Using VASP with PBE, we computed the formation energy and effective electron mass of 14 crystals of space group Cm. The table gives the values.

| crystal | formation energy (eV/atom) | electron mass (mₑ) |
|---|---|---|
| MgCd6Te6Se | −0.5365 | 0.1 |
| ZnCd4Te2Se2S | −0.5467 | 0.1 |
| MgCdSeS | −0.9680 | 0.2 |
| Mg4Cd2Te3Se2S | −0.8701 | 0.2 |
| Ag10P2S8ICl3 | −0.2711 | 0.2 |
| ZnBe5O6 | −2.4671 | 0.6 |
| Al4In3As6P | −0.3772 | 0.1 |
| Al8In2SbAs4P5 | −0.4342 | 0.4 |
| Ge2BiSbSe5 | −0.2455 | 0.2 |
| HfSi4C5 | −0.1496 | 0.6 |
| Ge4SN4O | −0.3042 | 0.3 |
| Zn3AlGa2In3O12 | −1.7716 | 0.2 |
| CaZrO3 | −3.2223 | 1.2 |
| BiSb3PClO4 | −0.9116 | 0.3 |

The effective electron mass did not follow the formation energy in any clear way here. The 5 crystals that contain oxygen had a mean formation energy of −1.7354 eV/atom, the others one of −0.4888 eV/atom. The formation energy was highest for HfSi4C5 (−0.1496 eV/atom) and lowest for CaZrO3 (−3.2223 eV/atom).